For 20 crystals that contain yttrium, the shear modulus, bulk modulus and Poisson's ratio were calculated with LDA using SIESTA, and the results are given below. The mean atomic mass in the table is not a calculated result but follows directly from the formula.

\begin{tabular}{lrrrrr}
\hline
crystal & structure & shear modulus (GPa) & mean atomic mass (u) & bulk modulus (GPa) & Poisson's ratio \\
\hline
YScN2 & P4/mmm & 147.9 & 40.47 & 196.12 & 0.20 \\
YSc2InN4 & P4/mmm & 131.7 & 43.71 & 198.05 & 0.23 \\
YIn3N4 & Pm-3m & 110.0 & 61.17 & 177.11 & 0.24 \\
Y2PN & P4/mmm & 86.7 & 55.70 & 119.63 & 0.21 \\
Y2GaInN4 & P2/m & 71.7 & 52.30 & 183.61 & 0.33 \\
YNiBi & half-Heusler & 60.6 & 118.86 & 101.18 & 0.25 \\
YAsO4 & I4\_1/amd & 56.8 & 37.97 & 147.68 & 0.33 \\
YPtBi & half-Heusler & 48.0 & 164.32 & 106.71 & 0.30 \\
YPdBi & half-Heusler & 44.1 & 134.77 & 93.51 & 0.30 \\
LiYCu4 & F-43m & 41.0 & 58.34 & 117.86 & 0.34 \\
YRh & CsCl type & 39.8 & 95.91 & 133.02 & 0.36 \\
YSe & rock salt & 37.8 & 83.94 & 93.59 & 0.32 \\
YAgO2 & R-3m & 30.8 & 57.19 & 123.50 & 0.39 \\
YZn & CsCl type & 29.3 & 77.14 & 67.80 & 0.31 \\
LiYTe2 & R-3m & 24.7 & 87.76 & 39.90 & 0.24 \\
YZn & R-3m & 20.0 & 77.14 & 51.94 & 0.33 \\
Y3BiCl12 & Im-3m & 16.6 & 56.32 & 42.84 & 0.33 \\
YBi3Cl12 & Im-3m & 14.8 & 71.33 & 39.28 & 0.33 \\
Li2Y & cubic Laves & 10.5 & 34.26 & 29.18 & 0.34 \\
YSe & zinc blende & 5.8 & 83.94 & 59.60 & 0.45 \\
\hline
\end{tabular}

The highest shear modulus belongs to YScN2, at 147.9 GPa, while YSe (zinc blende) has the lowest, at 5.8 GPa. As a tendency, the bulk modulus increases with the shear modulus, so crystals with a higher shear modulus mostly show a higher bulk modulus. An exception is YNiBi, whose shear modulus of 60.6 GPa is higher than that of YRh (39.8 GPa), while its bulk modulus, 101.18 GPa, is lower than that of YRh, 133.02 GPa. Going down the group in the series YNiBi 60.6 GPa, YPdBi 44.1 GPa, YPtBi 48.0 GPa does not change the shear modulus in a consistent way. Taking the 5 crystals that contain nitrogen separately, their mean shear modulus is 109.6 GPa, compared with 32.0 GPa for the remaining crystals.